Computed effective electron mass and band gap in crystals of two elements

For 12 crystals of two elements, the effective electron mass and band gap were calculated with GLLB-SC, using GPAW. The values are collected below. Before these calculations, the structures had been relaxed with r2SCAN+D3(BJ). Mean atomic masses are given for comparison. They follow from the formula and are not an output of the calculations.

```
crystal	structure	electron mass (mₑ)	band gap (eV)	mean atomic mass (u)
PF5	P6_3/mmc	0.82	12.777	20.99
ZrS2	CdI2 type	0.72	1.949	51.78
SiSe2	Ibam	0.71	3.264	62.01
HfS2	P6_3mc	0.68	2.207	80.87
HfS2	CdI2 type	0.66	2.091	80.87
Te2C	rutile	0.62	1.655	89.07
MoSe2	P6_3/mmc	0.59	1.353	84.63
WS2	P6_3/mmc	0.56	1.548	82.65
CdCl2	R-3m	0.43	5.991	61.10
MgCl2	R-3m	0.41	9.494	31.74
Se5S	P1	0.29	1.796	71.15
HgI2	P4_2/nmc	0.21	2.101	151.46
```

Sorting by mean atomic mass roughly sorts by band gap as well, but in the opposite direction. This does not hold for HfS2 (P6_3mc) against ZrS2. With 80.87 u its mean atomic mass is higher than the 51.78 u of ZrS2, but its band gap is larger: 2.207 eV compared with 1.949 eV. A further case is HgI2 compared with WS2. Although HgI2 has the higher mean atomic mass of the two, at 151.46 u against 82.65 u, it shows the larger band gap, 2.101 eV against 1.548 eV.